For 15 crystals that contain boron, we calculated the transverse speed of sound and longitudinal speed of sound with PET-OMAD-S, using UPET, and gathered the results in the table.

\begin{tabular}{lrr}
\hline
crystal & transverse speed of sound (km/s) & longitudinal speed of sound (km/s) \\
\hline
Sc2ZrB6 (R-3m) & 6.5 & 9.897 \\
Ti2TaB6 (R-3m) & 5.7 & 8.709 \\
V2MoB6 (R-3m) & 5.6 & 9.194 \\
HfNbB4 (Pmmm) & 4.7 & 7.465 \\
B5As2PN2 (R3m) & 4.5 & 8.293 \\
TaMo2B6 (R-3m) & 4.3 & 7.497 \\
InBN2 (I-42d) & 4.2 & 7.564 \\
HfTaB4 (Pmmm) & 4.1 & 6.597 \\
Mo6BC3 (Amm2) & 3.5 & 7.040 \\
V2W2BC3 (Cm) & 3.3 & 6.528 \\
Al6GaBAs8 (P-42m) & 3.2 & 5.641 \\
Ta4BC (P4/nbm) & 3.0 & 5.336 \\
GaInBSb3 (P3m1) & 2.1 & 3.865 \\
In2BSb3 (I-4m2) & 1.9 & 3.781 \\
InB4Sb5 (R3m) & 1.9 & 3.970 \\
\hline
\end{tabular}

Here longitudinal speed of sound and transverse speed of sound go hand in hand. Where the longitudinal speed of sound is higher, the transverse speed of sound is usually higher too. InBN2 and HfNbB4 go against this trend. InBN2 has the higher longitudinal speed of sound (7.564 km/s against 7.465 km/s), yet its transverse speed of sound is lower, at 4.2 km/s against 4.7 km/s. Among the 3 crystals that contain antimony, the mean longitudinal speed of sound is 3.872 km/s. The remaining crystals average 7.480 km/s.